Films with (11-20) faces, calculated minimum direct gap, electron affinity and ionisation energy

For 7 films with (11-20) faces, the minimum direct gap, electron affinity and ionisation energy were calculated with r2SCAN+D4. The calculations were run in the unnamed code, and the results are collected in the table. Prior to these calculations, the structures were relaxed with PBE.

```
crystal	crystal structure	film	minimum direct gap (eV)	electron affinity (eV)	ionisation energy (eV)
InCuO2(11-20)	P6_3/mmc	8.4 Å	0.40	4.23	4.632
Ga5As2P3(11-20)	R3m	5.9 Å	0.87	4.82	5.483
Al2PN(11-20)	P3m1	15.7 Å	0.91	4.23	5.149
MgHgTeSe(11-20)	R3m	13.5 Å	1.33	4.18	5.507
GaInAs2(11-20)	P3m1	8.4 Å	1.44	3.92	5.360
Mg3ZnO4(11-20)	R-3m	6.0 Å	1.94	3.08	5.020
CdHgTeS(11-20)	P3m1	4.5 Å	2.08	3.76	5.843
```

For CdHgTeS(11-20), a minimum direct gap of 2.08 eV is calculated, which is the largest in the table. The smallest minimum direct gap is that of InCuO2(11-20), 0.40 eV. Electron affinity and minimum direct gap tend to run in opposite directions: where the electron affinity is larger, the minimum direct gap is mostly smaller.

This does not hold for every pair. Ga5As2P3(11-20) has a larger electron affinity than InCuO2(11-20) (4.82 eV against 4.23 eV), but a larger minimum direct gap (0.87 eV against 0.40 eV). For InCuO2(11-20) and MgHgTeSe(11-20), almost equal values of electron affinity are found, 4.23 eV and 4.18 eV, while the minimum direct gap differs clearly: 0.40 eV against 1.33 eV.